Here are 10 crystals of space group P4_2/n that contain boron. Their volume per atom, net spin moment per atom and lattice parameter c were calculated with PBE+U in VASP.

| crystal | volume per atom (Å³) | net moment per atom (μB) | c (Å) |
|---|---|---|---|
| EuIr4B4 | 13.2 | 0.77 | 3.975 |
| EuOs4B4 | 13.0 | 0.72 | 4.017 |
| GdIr4B4 | 13.0 | 0.79 | 3.989 |
| EuMn4B4 | 11.2 | 0.16 | 3.925 |
| GdFe4B4 | 10.3 | 0.68 | 3.812 |
| EuRe4B4 | 13.2 | 0.78 | 4.239 |
| EuFe4B4 | 10.6 | 0.55 | 3.822 |
| GdOs4B4 | 12.8 | 0.00 | 4.019 |
| GdRu4B4 | 12.5 | 0.77 | 4.032 |
| EuPd4B4 | 13.6 | 0.79 | 4.045 |

The largest lattice parameter c belongs to EuRe4B4 (4.239 Å) and the smallest to GdFe4B4 (3.812 Å). Where the volume per atom is larger, the lattice parameter c is mostly larger as well. An exception: EuIr4B4 has a larger volume per atom than GdRu4B4 (13.2 Å³, 12.5 Å³), and still its lattice parameter c is smaller (3.975 Å, 4.032 Å).